Computed change in volume per atom, maximum gap near the Fermi level and distance to the site's neighbours for a set of point defects in crystals that contain gallium

The following values of change in volume per atom, maximum gap near the Fermi level and distance to the site's neighbours for 16 point defects in crystals that contain gallium are calculated, not measured. The calculations used PBEsol as implemented in the unnamed code.

```
crystal      crystal structure                                                               defect  change in volume (%)  max. gap near the Fermi level (eV)  mean distance to neighbours (Å)
GaInP2                   P-4m2                                           Si-doped, cell of 32 atoms                 -1.43                                0.96                            2.293
Ga2TeSe2                I4_1md                                            P-doped, cell of 30 atoms                 -1.15                                1.29                            2.338
Al2Ga2As3P               P-4m2  Si-doped, +0.5% biaxial strain in the (001) plane, cell of 32 atoms                 -0.64                                1.07                            2.389
AlGa2InO6                   R3                                           Si-doped, cell of 40 atoms                  0.11                                2.49                            1.857
Ga7SbAs3P3                Imm2                                            S-doped, cell of 28 atoms                  0.13                                0.35                            2.448
Al3GaSb2AsP                 Pm                                           Te-doped, cell of 32 atoms                  0.45                                0.73                            2.734
Ga3CuP2Se2               P-4m2                                                             12.5% Si                  0.58                                0.52                            2.353
Al7GaP8                     Pm                                           As-doped, cell of 32 atoms                  0.68                                1.64                            2.436
AgGaS2                   I-42d                                                             6.25% In                  0.81                                0.88                            2.459
AlGa3SbAsP2               Aem2                                           Hg-doped, cell of 32 atoms                  0.92                                0.39                            2.530
AlGaIn4P6                   Cm                                           Pb-doped, cell of 48 atoms                  1.02                                0.61                            2.667
AlGa2N3                   Imm2                                                             5.56% Sn                  1.75                                2.13                            2.072
InGaZnO4                   R3m                                           Sb-doped, cell of 28 atoms                  1.88                                0.75                            2.273
Ga2AsP                   P-4m2                                                             12.5% Hg                  2.36                                0.34                            2.506
GaAlN2                      Cm                                                             16.7% Sn                  4.69                                2.08                            2.116
Al3Ga2InN6                  Pm                                           Se-doped, cell of 24 atoms                  6.72                                0.69                            2.373
```

Within this set, the maximum gap near the Fermi level and the change in volume per atom vary largely independently of each other. Averaged over the 3 crystals that contain nitrogen, the change in volume per atom is 4.39 %, compared with 0.44 % for the others.